The table below lists the Young's modulus, bulk modulus and static permittivity of 11 crystals of space group C2/m, as I calculated them with PBEsol in the unnamed plane-wave code.

| crystal | Young's modulus (GPa) | bulk modulus (GPa) | static relative permittivity |
|---|---|---|---|
| Sr4TiSnO8 | 169.4 | 128.12 | 26.70 |
| Al2GaAg3O6 | 158.3 | 165.68 | 10.97 |
| Ca2MgHg3O6 | 59.5 | 82.42 | 8.20 |
| Sc2AlIn2N5 | 311.4 | 200.66 | 46.24 |
| Sc2Ga2InN5 | 288.8 | 200.59 | 73.07 |
| Sc3In2N5 | 301.4 | 198.48 | 43.96 |
| Na3Y2ScO6 | 148.8 | 94.38 | 15.87 |
| Sr2Nb2O7 | 64.3 | 83.42 | 11.88 |
| YSc2In2N5 | 273.5 | 185.29 | 46.81 |
| Ba5SeS4 | 63.8 | 45.04 | 14.65 |
| Al2Ga2SnO8 | 194.1 | 162.89 | 9.68 |

Crystals with a higher Young's modulus mostly have a higher static permittivity as well. One deviation concerns Al2Ga2SnO8 and Na3Y2ScO6: with 194.1 GPa against 148.8 GPa, Al2Ga2SnO8 has the higher Young's modulus, yet its static permittivity, 9.68, is lower than the 15.87 of Na3Y2ScO6. Separating out the 4 crystals that contain indium gives a mean static permittivity of 52.52 for them and 13.99 for the rest. I cannot tell from these calculations whether every crystal listed here can be made. Some are known only on paper.